# Crystals of space group P-3m1: effective electron masses

Calculated effective electron masses of 6 crystals of space group P-3m1. Method HLE17, program VASP. Structures were relaxed beforehand with r2SCAN. Mean atomic mass comes from the formula alone.

| crystal | electron mass (mₑ) | mean atomic mass (u) |
|---|---|---|
| Sr2CaTe3 | 0.450 | 100 |
| Hf2CN4 | 0.892 | 61 |
| Sr2CaSe3 | 0.483 | 75 |
| Ca2MgS3 | 0.576 | 33 |
| Ti2CN4 | 1.179 | 23 |
| Zr2CN4 | 0.774 | 36 |

The largest effective electron mass belongs to Ti2CN4 at 1.179 mₑ, the smallest effective electron mass to Sr2CaTe3 at 0.450 mₑ. Crystals with a larger effective electron mass mostly have a lower mean atomic mass. An exception is Hf2CN4: its effective electron mass is larger than that of Ca2MgS3 (0.892 mₑ against 0.576 mₑ), yet its mean atomic mass is higher (61 u against 33 u). Ti2CN4 1.179 mₑ, Zr2CN4 0.774 mₑ, Hf2CN4 0.892 mₑ: only one element changes, down a group, and effective electron mass does not move one way only. Averaged over the 3 crystals that contain calcium, effective electron mass is 0.503 mₑ. The remaining crystals average 0.948 mₑ.